Here are 11 sheets that contain indium with their mean nearest-neighbour distance and band gap, calculated with PBE+D3(BJ) using GPAW.

| crystal | form | mean nearest-neighbour distance (Å) | band gap (eV) |
|---|---|---|---|
| GaInSe3 | 2 layers | 2.511 | 0.000 |
| YInCl2 | turned 180°, Cl over Y | 2.744 | 0.000 |
| In2Te3 | turned 180°, Te over Te | 2.922 | 0.000 |
| InPN2 | 4 layers | 1.811 | 0.000 |
| In2S3 | turned 180°, S over In | 2.580 | 0.879 |
| AlInS3 | 3 layers | 2.398 | 0.997 |
| AlInCdS4 | single layer | 2.376 | 1.059 |
| Ga5InTe5Se | single layer | 2.579 | 1.325 |
| In2SeS | turned 180°, Se over S | 2.593 | 1.325 |
| GaInS2 | turned 180°, S over In | 2.446 | 1.496 |
| In6Se5S | single layer | 2.625 | 1.669 |

I can't see any clear relation between the band gap and the mean nearest-neighbour distance in this table. In terms of mean nearest-neighbour distance, the range runs from 1.811 Å for InPN2 up to 2.922 Å for In2Te3.